The table lists the density and degree of spin polarisation near the Fermi level of 8 crystals that contain neodymium. All values were calculated with PBEsol in VASP 6.6.1. Not all of these crystals may be possible to make. The calculations do not settle this, and some exist only on paper.

| crystal | density (g/cm³) | degree of spin polarisation (%) |
|---|---|---|
| NdAu2Sn2 (I4/mmm) | 10.824 | 77.5 |
| Nd2FeIrO6 (P4/mmm) | 8.996 | 59.1 |
| NdCuSn (P6_3mc) | 8.062 | 88.7 |
| NdCuO3 (cubic perovskite) | 7.913 | 87.8 |
| NdCd (CsCl type) | 7.735 | 86.4 |
| Nd2TiZnO6 (P4/mmm) | 7.100 | 97.0 |
| Na2NdBiSb (P4/nmm) | 5.927 | 91.1 |
| CsNdTe2 (R-3m) | 5.521 | 99.8 |

There is an inverse trend between the degree of spin polarisation near the Fermi level and the density. Crystals with a higher degree of spin polarisation near the Fermi level mostly show a lower density. NdCuSn and NdCd go against this trend. NdCuSn has the higher degree of spin polarisation near the Fermi level of the two, 88.7 % against 86.4 %. Yet its density is higher: 8.062 g/cm³ against 7.735 g/cm³. The density is highest for NdAu2Sn2, at 10.824 g/cm³. It is lowest for CsNdTe2, at 5.521 g/cm³.